We calculated the band gaps of 6 crystals that contain zinc with PBEsol, using FLEUR MaX-R8.1. The results are collected in the table. We took the crystal structures from an earlier relaxation with PBE. Mind that the mean atomic mass is not calculated here. It is fixed by the chemical formula.

| crystal | band gap (eV) | mean atomic mass (u) |
|---|---|---|
| ZnNi (CsCl type) | 0.00 | 62.04 |
| EuZnAlP2 (P2_1/m) | 0.00 | 61.25 |
| ZnCd4O5 (I4/m) | 0.00 | 59.50 |
| Ba2ZnMoO6 (Fm-3m) | 2.23 | 53.20 |
| MgZnS2 (R-3m) | 1.11 | 38.45 |
| CaZnF4 (I4_1/amd) | 4.31 | 30.24 |

On the whole, a higher mean atomic mass goes together with a smaller band gap in this table. One exception is Ba2ZnMoO6. Its mean atomic mass is higher than that of MgZnS2 (53.20 u against 38.45 u), and still its band gap, at 2.23 eV, is larger than that of MgZnS2, at 1.11 eV.